Table of volume per atom and lattice parameter c for crystals of the WC type

The table lists the volume per atom and lattice parameter c of 8 crystals of the WC type, calculated with MS2 in GPAW.

| crystal | volume per atom (Å³) | c (Å) |
|---|---|---|
| BN | 5.786 | 2.214 |
| ScN | 11.667 | 2.817 |
| MoN | 9.995 | 2.839 |
| MoP | 14.370 | 3.193 |
| TaP | 15.668 | 3.319 |
| TaAs | 17.009 | 3.457 |
| CuAg | 14.263 | 4.353 |
| AgAu | 16.958 | 4.733 |

Volume per atom and lattice parameter c mostly rise together here. One exception: TaP has a larger volume per atom than CuAg (15.668 Å³ against 14.263 Å³), while its lattice parameter c is smaller (3.319 Å against 4.353 Å). The lattice parameter c ranges from 2.214 Å for BN to 4.733 Å for AgAu.